**Computed longitudinal speed of sound and transverse speed of sound of selected crystals that contain bismuth**

For 15 crystals that contain bismuth, longitudinal speed of sound and transverse speed of sound were computed at the PBEsol level using the unnamed code and are summarized in the table.

| crystal | longitudinal speed of sound (km/s) | transverse speed of sound (km/s) |
|---|---|---|
| Gd4BiSbN4 (P4/mmm) | 2.913 | 1.50 |
| Ba8Bi4H2O (I4/mmm) | 3.093 | 1.79 |
| AlGaBi2 (R3m) | 3.259 | 1.79 |
| Al2GaCd3Bi3Te3 (Cm) | 3.263 | 1.72 |
| Sr2ZnBiP (P2_1/m) | 3.362 | 1.91 |
| Th2BiN2 (I4/mmm) | 3.546 | 1.99 |
| Pb2BiSb3S6O6 (P1) | 3.939 | 1.97 |
| Hf4BiAsP2 (P-6m2) | 4.575 | 2.61 |
| Al2In2BiP3 (Amm2) | 4.605 | 2.48 |
| ZrTiCo2Bi2 (P-4m2) | 4.648 | 2.49 |
| MgBi2O6 (Pmn2_1) | 4.742 | 2.76 |
| Ca6SnBiN2 (Fm-3m) | 5.201 | 3.19 |
| ScAlBi2O6 (P-6m2) | 5.566 | 2.62 |
| Li4TaNbVBiO12 (R3) | 5.719 | 3.25 |
| Mg2BiSb3O12 (Cmm2) | 6.557 | 3.66 |

A higher transverse speed of sound is mostly accompanied by a higher longitudinal speed of sound. Compared with Al2GaCd3Bi3Te3, Ba8Bi4H2O has a higher transverse speed of sound (1.79 km/s against 1.72 km/s), while its longitudinal speed of sound is lower (3.093 km/s against 3.263 km/s). Mg2BiSb3O12 has the highest transverse speed of sound in the table (3.66 km/s), and Gd4BiSbN4 has the lowest transverse speed of sound (1.50 km/s).